## Calculated minimum direct gaps of crystals that contain nitrogen

We calculated the minimum direct gaps of 12 crystals that contain nitrogen with G0W0@PBE. The calculations used VASP. The table gives the results. All geometries had been optimized with rev-vdW-DF2 before this work. Unlike the other columns, the mean atomic mass needs no calculation. The formula gives it.

<table>
<tr><th>crystal</th><th>minimum direct gap (eV)</th><th>mean atomic mass (u)</th></tr>
<tr><td>BN (wurtzite)</td><td>10.171</td><td>12</td></tr>
<tr><td>BN (NiAs type)</td><td>5.949</td><td>12</td></tr>
<tr><td>BN (rock salt)</td><td>6.838</td><td>12</td></tr>
<tr><td>BN (zinc blende)</td><td>10.994</td><td>12</td></tr>
<tr><td>AlB2N3 (Cm)</td><td>4.980</td><td>15</td></tr>
<tr><td>AlBN2 (Pmmn)</td><td>5.025</td><td>16</td></tr>
<tr><td>AlBN2 (Pmma)</td><td>4.070</td><td>16</td></tr>
<tr><td>AlBN2 (Pm)</td><td>4.570</td><td>16</td></tr>
<tr><td>AlGa2BN4 (P3m1)</td><td>3.709</td><td>29</td></tr>
<tr><td>B3SbN2 (P31m)</td><td>2.624</td><td>30</td></tr>
<tr><td>GaN (Fmm2)</td><td>2.766</td><td>42</td></tr>
<tr><td>GaN (P6_3/mmc)</td><td>2.825</td><td>42</td></tr>
</table>

A trend links the two properties. When the minimum direct gap is larger, the mean atomic mass is usually lower. An exception is GaN (P6_3/mmc). Its minimum direct gap of 2.825 eV is larger than the 2.624 eV of B3SbN2. Its mean atomic mass of 42 u is higher than the 30 u of B3SbN2.

On average, the minimum direct gap is 3.100 eV for the 3 crystals that contain gallium. For the rest, it is 6.136 eV. The minimum direct gap ranges from 2.624 eV for B3SbN2 to 10.994 eV for BN (zinc blende).